Calculated values of elastic constant C13, elastic constant C33 and Young's modulus follow for 13 crystals of space group P3m1. Method: PET-OMat-S. Program: UPET 0.3.1.

```
crystal      C13 (GPa)  C33 (GPa)  Young's modulus (GPa)
CoNiRu           94.69     372.18                    283
AlCuIr2         117.46     372.35                    258
B3AsPN           59.03     464.87                    242
Co7Cu3           90.23     310.31                    195
Mg2CdCo3O6       95.82     259.94                    181
In4B4AsP3N4      48.34     317.42                    176
Mn2NiSeS2        39.87     116.48                     96
TiCuAg           67.07     190.65                     88
Al4In2As3P3      36.04     133.26                     88
AlCu7Ag8         71.94     172.22                     86
GaInBi2          17.55      62.48                     39
GaTlBi2          17.64      58.39                     34
K3NaHg8          11.77      20.91                     15
```

Of the crystals listed, CoNiRu has the highest Young's modulus (283 GPa). The lowest belongs to K3NaHg8 (15 GPa). The tendency is for the elastic constant C33 to be higher in crystals whose Young's modulus is higher. CoNiRu goes against this. Its Young's modulus is higher than that of B3AsPN (283 GPa against 242 GPa), yet its elastic constant C33 is lower (372.18 GPa against 464.87 GPa).